For 14 crystals that contain lithium, the band gap, longitudinal speed of sound, Poisson's ratio and transverse speed of sound were calculated with PBE in SIESTA 5.4.2 and are given in the table. Calculations of this kind do not show whether all of these crystals can be made. Some of them exist only on paper.

```
crystal        structure  band gap (eV)  longitudinal speed of sound (km/s)  Poisson's ratio  transverse speed of sound (km/s)
Li2O        antifluorite            4.9                               9.126            0.172                             5.746
Li4IBr3            Pm-3m            4.8                               3.664            0.226                             2.179
Li2IBr            P4/mmm            4.5                               3.443            0.228                             2.044
Li4I3Br            Pm-3m            4.3                               3.321            0.229                             1.969
NaLiMgC2O6            R3            4.1                               6.155            0.232                             3.637
Li3Cu2Cl5           C2/m            1.8                               3.156            0.314                             1.644
Li2SnN2            P-3m1            1.6                               6.705            0.191                             4.144
NaLiNb2O4          P-3m1            1.5                               7.045            0.227                             4.188
LiCoO2              R-3m            0.9                               7.327            0.247                             4.247
LiHgO             P4/mmm            0.0                               3.766            0.282                             2.074
Li3As         Cu3Au type            0.0                               4.936            0.270                             2.769
LiMgPdSn           F-43m            0.0                               4.541            0.284                             2.495
Li2LaGa          Heusler            0.0                               3.903            0.248                             2.258
Li3Cu         Cu3Au type            0.0                               4.698            0.306                             2.485
```

In general, the band gap is smaller where the Poisson's ratio is higher. The tendency does not hold for Li3Cu2Cl5 and Li2LaGa. Although Li3Cu2Cl5 has a higher Poisson's ratio, 0.314 against 0.248, its band gap of 1.8 eV is larger than the 0.0 eV of Li2LaGa. A similar Poisson's ratio does not imply a similar band gap: Li4I3Br and NaLiNb2O4 have Poisson's ratios of 0.229 and 0.227 but band gaps of 4.3 eV and 1.5 eV.